## Calculated volume per atom and minimum direct gap for crystals that contain thallium

The table below covers 10 crystals that contain thallium. Its columns give the volume per atom and minimum direct gap. None of these values was measured. They come from PBEsol calculations in GPAW 26.7.0. The column for mean atomic mass needs no calculation. The formula gives it directly.

| crystal | structure | mean atomic mass (u) | volume per atom (Å³) | minimum direct gap (eV) |
|---|---|---|---|---|
| Tl2SiSe3 | P-1 | 112 | 28.083 | 1.516 |
| Cs3TlCl6 | Fm-3m | 82 | 37.785 | 2.809 |
| CsTlSnF6 | P3m1 | 63 | 18.904 | 4.974 |
| BaTlSiH | P3m1 | 93 | 23.003 | 0.212 |
| TlPbBr3 | R-3c | 130 | 36.387 | 2.188 |
| KAl2TlCl8 | Cmmm | 48 | 25.517 | 3.733 |
| TlBr | rock salt | 142 | 35.188 | 1.790 |
| Tl2SnF6 | P-3m1 | 71 | 16.631 | 4.097 |
| TlPF6 | R-3m | 44 | 15.092 | 6.206 |
| K2TlAgF6 | Fm-3m | 50 | 17.960 | 0.193 |

Crystals with a higher mean atomic mass tend to have a larger volume per atom as well. Tl2SnF6 and KAl2TlCl8 break the pattern. Tl2SnF6 has the higher mean atomic mass, at 71 u against 48 u. Its volume per atom, 16.631 Å³, is smaller than the 25.517 Å³ of KAl2TlCl8. Cs3TlCl6 has the largest volume per atom in the table, at 37.785 Å³. TlPF6 has the smallest volume per atom, at 15.092 Å³. Among the crystals that contain fluorine, 4 in all, the mean volume per atom is 17.147 Å³. Among the others it is 30.994 Å³.